# Computed mean nearest-neighbour distance, Poisson's ratio and elastic constant C33 for crystals that contain hafnium

The following table holds mean nearest-neighbour distance, Poisson's ratio and elastic constant C33 of 9 crystals that contain hafnium, as computed with SevenNet-l3i5+D3(BJ) in SevenNet 0.13.0.

```
crystal     structure  mean nearest-neighbour distance (Å)  Poisson's ratio  C33 (GPa)
Hf2SiSnO8       I-4m2                                1.849             0.35        432
HfZn2GeO6          R3                                1.949             0.31        266
HfTiZn2O6          R3                                1.965             0.33        247
Sr2HfTiO6        P4mm                                2.098             0.26        225
Zr3Hf2O10        R-3m                                2.193             0.32        331
BaCaHf2O6      P4/mmm                                2.221             0.27        345
Hf4SeS7          P3m1                                2.541             0.25         47
HfSn3Se6S2       P3m1                                2.668             0.28         29
HfSe2       CdI2 type                                2.669             0.26         49
```

The table shows the mean nearest-neighbour distance mostly running against the elastic constant C33: higher elastic constant C33, smaller mean nearest-neighbour distance. BaCaHf2O6 and HfTiZn2O6 do not fit the tendency. With the higher elastic constant C33 (345 GPa against 247 GPa), BaCaHf2O6 still has the larger mean nearest-neighbour distance (2.221 Å against 1.965 Å). Averaged over the 3 crystals that contain selenium, the elastic constant C33 is 42 GPa, against 308 GPa for the rest. The elastic constant C33 spans from 29 GPa for HfSn3Se6S2 to 432 GPa for Hf2SiSnO8.